The following table holds calculated lattice parameter c and shear modulus for 6 crystals of space group P2/m that contain fluorine. The calculations used SevenNet-0 and were run in SevenNet 0.13.0.

| crystal | c (Å) | shear modulus (GPa) |
|---|---|---|
| Mn3ZnF8 | 9.8736 | 26.7 |
| Y4As3F3 | 9.1999 | 21.7 |
| NaLiSc2F8 | 6.4435 | 15.7 |
| Mn2ZnCoF8 | 9.7886 | 27.0 |
| Y4P3F3 | 9.0287 | 23.7 |
| CsRbBi2F8 | 7.9992 | 18.0 |

No crystal here exceeds Mn3ZnF8 in lattice parameter c, and none falls below NaLiSc2F8. The shear modulus and the lattice parameter c mostly rise together: crystals with a higher shear modulus usually show a larger lattice parameter c. Compare Mn2ZnCoF8 and Mn3ZnF8: the first has the higher shear modulus, 27.0 GPa against 26.7 GPa, but its lattice parameter c is smaller, 9.7886 Å against 9.8736 Å.